For 11 crystals that contain chromium we calculated the density, mean nearest-neighbour distance and band gap with r2SCAN+rVV10, using the unnamed plane-wave code. The results are collected in the table below.

```
crystal    structure  density (g/cm³)  mean nearest-neighbour distance (Å)  band gap (eV)
TaCrN         P4/nmm            12.48                                2.096           0.00
NbCrW2N4        P3m1            12.11                                2.126           0.00
V2CrRh5         Amm2            10.42                                2.619           0.00
Cr2N           P-31m             6.94                                1.904           0.00
CrAgTe2          R3m             6.67                                2.720           0.00
CrW2MoO12         Cm             6.10                                1.728           1.50
CrWO6             Pm             4.81                                1.669           2.15
CrReS6          P4/m             4.66                                2.156           0.00
CrTeO6            Pm             4.16                                1.709           1.36
CrClO           Pmmn             3.64                                2.088           1.55
CrH2O2        Cmc2_1             3.20                                1.183           1.16
```

The mean nearest-neighbour distance spans a range from 1.183 Å for CrH2O2 up to 2.720 Å for CrAgTe2. In most rows, a larger band gap is paired with a smaller mean nearest-neighbour distance. Treat this as a tendency, not a rule. When CrClO and CrH2O2 are compared, the tendency is reversed: CrClO has the larger band gap, 1.55 eV against 1.16 eV, yet its mean nearest-neighbour distance is larger, 2.088 Å against 1.183 Å.